### Table of mean nearest-neighbour distances for crystals that contain tungsten

Calculations with PBEsol in VASP gave mean nearest-neighbour distances for 8 crystals that contain tungsten, as tabulated below. Unlike the other columns, mean atomic mass follows from the formula alone.

```
crystal,structure,mean nearest-neighbour distance (Å),mean atomic mass (u)
Ir2WMoO10,Cm,1.89,58.87
WSiC2,P6_3mc,1.93,58.99
TiRuW2O8,P2/m,1.94,53.72
TaW3CN3,Cm,1.98,98.31
WN,C2/m,2.07,98.92
VW7N8,P3m1,2.13,90.62
CoNi2W,Pmmm,2.43,90.04
CoW2,Fmmm,2.53,142.20
```

Mean atomic mass and mean nearest-neighbour distance tend to rise together: where mean atomic mass is higher, mean nearest-neighbour distance is usually larger. The tendency does not hold for TaW3CN3 and CoNi2W. With mean atomic mass values of 98.31 u and 90.04 u, the mean nearest-neighbour distance of TaW3CN3 is smaller: 1.98 Å against 2.43 Å. At the top of the mean nearest-neighbour distance range is CoW2 with 2.53 Å. At the bottom is Ir2WMoO10 with 1.89 Å.

The calculations do not establish that all listed crystals can be made. Some exist only on paper.